### Density, mean nearest-neighbour distance and band gap in crystals of space group Cmc2_1 that contain carbon

Calculated with PBEsol in VASP 6.6.1: density, mean nearest-neighbour distance and band gap of 6 crystals of space group Cmc2_1 that contain carbon.

```
crystal,density (g/cm³),mean nearest-neighbour distance (Å),band gap (eV)
GePb3C2,9.1,2.3664,0.00
GeSn3C2,6.5,2.2627,0.00
In4CO4,5.3,2.0853,1.10
Ga4CO4,4.8,1.8792,2.74
TiSi2C3,3.5,1.9050,0.91
Al4CO4,2.7,1.8060,3.77
```

As a rule, where the density is higher, the mean nearest-neighbour distance is larger too. The tendency does not always hold. For Ga4CO4, the density is higher than for TiSi2C3 (4.8 g/cm³ against 3.5 g/cm³), and still its mean nearest-neighbour distance is smaller (1.8792 Å against 1.9050 Å). Of all entries, GePb3C2 shows the highest density (9.1 g/cm³) and Al4CO4 the lowest (2.7 g/cm³). Averaged over the 3 crystals that contain oxygen, the density comes to 4.3 g/cm³. Over the others it comes to 6.4 g/cm³. Down the group the density climbs without a break: Al4CO4 2.7 g/cm³, Ga4CO4 4.8 g/cm³, In4CO4 5.3 g/cm³. Calculated with PBEsol, band gaps are mostly smaller than measured.